## Transverse speed of sound and density of crystals of space group P2/m

Calculations with PET-OMat-S, performed in UPET, provide the transverse speed of sound and density of the 10 crystals of space group P2/m tabulated below.

| crystal | transverse speed of sound (km/s) | density (g/cm³) |
|---|---|---|
| Ag2Au2Pt | 1.4 | 15.539 |
| NbWMo2 | 2.9 | 11.840 |
| Co5Pt | 2.9 | 11.458 |
| HfNb2VN4 | 3.6 | 9.128 |
| Co2Cu | 2.8 | 8.967 |
| Fe2CoCu | 2.2 | 8.455 |
| AlCo3Ni4 | 3.1 | 8.223 |
| ScInN2 | 4.0 | 6.343 |
| TiNb3O8 | 4.4 | 5.292 |
| Y3Sc2AlN6 | 4.6 | 5.099 |

Crystals with a higher density tend to have a lower transverse speed of sound, although the relation is not strict. A counterexample is provided by NbWMo2 and Fe2CoCu. The former has the higher density, 11.840 g/cm³ as opposed to 8.455 g/cm³, but the higher transverse speed of sound, 2.9 km/s as opposed to 2.2 km/s. A comparison of group means shows that the 3 crystals that contain nitrogen average 6.857 g/cm³ in density, and the others 9.968 g/cm³. Among the entries, Ag2Au2Pt has the highest density, at 15.539 g/cm³, and Y3Sc2AlN6 has the lowest density, at 5.099 g/cm³.